This table contains 6 crystals of space group I4/mmm that contain selenium together with their longitudinal speed of sound, Debye temperature and elastic constant C13, each calculated with PBE as implemented in VASP.

| crystal | longitudinal speed of sound (km/s) | elastic Debye temperature (K) | C13 (GPa) |
|---|---|---|---|
| BaAg2Se2 | 3.3 | 185.55 | 33.3 |
| SnPb4Se5 | 3.3 | 205.04 | 12.3 |
| BaCu2Se2 | 3.6 | 210.30 | 39.5 |
| Pb3SeS2 | 3.4 | 211.32 | 15.1 |
| Sn4PbSe5 | 3.7 | 228.95 | 11.6 |
| BaLi2Se2 | 3.9 | 255.72 | 21.3 |

BaLi2Se2 has the highest Debye temperature of all entries, 255.72 K, while BaAg2Se2 has the lowest Debye temperature, 185.55 K. For most pairs of crystals in the table, the one with the higher longitudinal speed of sound also has the higher Debye temperature. Although the longitudinal speed of sound of BaCu2Se2 (3.6 km/s) is higher than that of Pb3SeS2 (3.4 km/s), the Debye temperature of BaCu2Se2 (210.30 K) is lower than that of Pb3SeS2 (211.32 K).